For 11 films with (0001) faces that contain lead, the mean nearest-neighbour distance and work function were calculated with PBEsol, using VASP. The results are given in the table below.

```
crystal         crystal structure                     film  mean nearest-neighbour distance (Å)  work function (eV)
Pb3Sb2(0001)                    –  15 Å, Sb at the surface                                 3.31               4.560
Ag9SnPb2(0001)                  –   7 Å, Pb at the surface                                 2.92               4.400
Ge2Pb3(0001)                    –  15 Å, Ge at the surface                                 3.12               4.391
Ti6InPb(0001)                   –  10 Å, In at the surface                                 2.78               4.390
Ti6AlPb(0001)                   –  10 Å, Al at the surface                                 2.75               4.325
Ti6SnPb(0001)                   –  10 Å, Sn at the surface                                 2.78               4.306
Ti3Pb(0001)              P6_3/mmc                    7.1 Å                                 2.85               4.231
WPb2(0001)                 P6_222                   12.6 Å                                 2.86               4.204
Pb(0001)                      hcp                    8.9 Å                                 3.44               4.160
Sn2Pb3(0001)                    –  15 Å, Sn at the surface                                 3.34               4.042
MoPb2(0001)                P6_422                    7.6 Å                                 2.76               3.822
```

The mean nearest-neighbour distance and the work function show no clear relation in this table. The work function is largest for Pb3Sb2(0001), at 4.560 eV, and smallest for MoPb2(0001), at 3.822 eV.